# Films with (0001) faces that contain oxygen: band gap and mean nearest-neighbour distance

For 7 films with (0001) faces that contain oxygen, the table gives the band gap and mean nearest-neighbour distance as calculated with PBEsol in the unnamed code.

| crystal | crystal structure | film | band gap (eV) | mean nearest-neighbour distance (Å) |
|---|---|---|---|---|
| In2O3(0001) | R-3c | 7.3 Å | 1.636 | 2.0654 |
| La2O3(0001) | P-3m1 | 6.0 Å | 3.925 | 2.4061 |
| TiZnO3(0001) | R-3 | 18.4 Å | 3.127 | 1.8915 |
| Ti2O3(0001) | R-3c | 4.6 Å | 0.000 | 1.8647 |
| InCu3O2(0001) | R-3m | 6.5 Å | 0.870 | 1.9106 |
| V2O3(0001) | R-3c | 9.5 Å | 0.000 | 1.8746 |
| Sc2O3(0001) | P-3m1 | 5.5 Å | 3.965 | 2.1091 |

Where the mean nearest-neighbour distance is larger, the band gap is usually larger too. Not all crystals follow this. In2O3(0001) has a larger mean nearest-neighbour distance than TiZnO3(0001) (2.0654 Å against 1.8915 Å) but a smaller band gap (1.636 eV against 3.127 eV). The mean nearest-neighbour distance of TiZnO3(0001) and of InCu3O2(0001) is almost equal, 1.8915 Å and 1.9106 Å, yet the band gap differs clearly, 3.127 eV against 0.870 eV.